Calculated change in volume per atom and distance to the site's neighbours of point defects in crystals that contain sulfur

The table below lists the change in volume per atom and distance to the site's neighbours of 8 point defects in crystals that contain sulfur, calculated at the PET-MAD-S 1.6+D3(BJ) level with UPET.

```
crystal,crystal structure,defect,change in volume (%),mean distance to neighbours (Å)
RbLuSO,R3m,"Cl-doped, cell of 28 atoms",0.377,2.76
In2S3,R-3c,12.5% Cd,0.382,2.67
WS2,P6_3/mmc,25% As,4.794,2.60
MoS2,P6_3/mmc,"Br-doped, cell of 24 atoms",0.669,2.59
SnS2,P6_3mc,12.5% Se,-0.727,2.56
AlAgS2,P3m1,11.1% Ge,0.375,2.45
WMoS4,P-6m2,25% V,-0.601,2.36
HfS2,CdI2 type,"8.33% N, +3% biaxial strain in the (0001) plane",-2.117,2.07
```

The distance to the site's neighbours and the change in volume per atom tend to increase together, so that crystals whose distance to the site's neighbours is larger mostly show a larger change in volume per atom. This trend does not hold for every pair, however. Of Cl-doped RbLuSO and WS2 with 25% As, Cl-doped RbLuSO has the larger distance to the site's neighbours (2.76 Å against 2.60 Å), yet its change in volume per atom (0.377 %) is smaller than that of WS2 with 25% As (4.794 %). The change in volume per atom ranges from -2.117 % for HfS2 with 8.33% N to 4.794 % for WS2 with 25% As. The distance to the site's neighbours of WS2 with 25% As (2.60 Å) is close to that of Br-doped MoS2 (2.59 Å), yet the two differ markedly in change in volume per atom, with 4.794 % against 0.669 %.